Computed effective electron mass, minimum direct gap and mean nearest-neighbour distance of crystals that contain oxygen

For 10 crystals that contain oxygen we calculated the effective electron mass, minimum direct gap and mean nearest-neighbour distance with HSE06 in VASP, and the table collects the results. Keep in mind that the mean atomic mass comes from the formula, not from the calculations.

```
crystal,structure,electron mass (mₑ),minimum direct gap (eV),mean nearest-neighbour distance (Å),mean atomic mass (u)
La2O3,P-3m1,1.00,5.43,2.429,65
La2MgSiO6,R-3,0.70,5.78,1.953,43
SiO2,P2_1,0.57,7.42,1.605,20
GeO2,I-42d,0.48,6.03,1.737,35
CaSiO3,cubic perovskite,0.37,6.91,1.933,23
Li2Ga2TeO3,C2,0.35,3.02,1.950,41
CdTiO3,I4/mcm,0.34,3.30,2.023,42
CaIn2O4,spinel,0.32,3.56,2.202,48
SrSnO3,Imma,0.31,3.55,2.144,51
WO3,P6/mmm,0.28,2.51,1.896,58
```

- If you scan the mean nearest-neighbour distance column, the top value belongs to La2O3 with 2.429 Å and the bottom value to SiO2 with 1.605 Å.
- As a rough pattern, crystals with a higher mean atomic mass also tend to have a larger mean nearest-neighbour distance, though not every pair follows it.
- One pair that breaks the pattern is WO3 and CdTiO3. The mean atomic mass of WO3 is 58 u and that of CdTiO3 is 42 u, yet the mean nearest-neighbour distance of WO3, 1.896 Å, is smaller than the 2.023 Å of CdTiO3.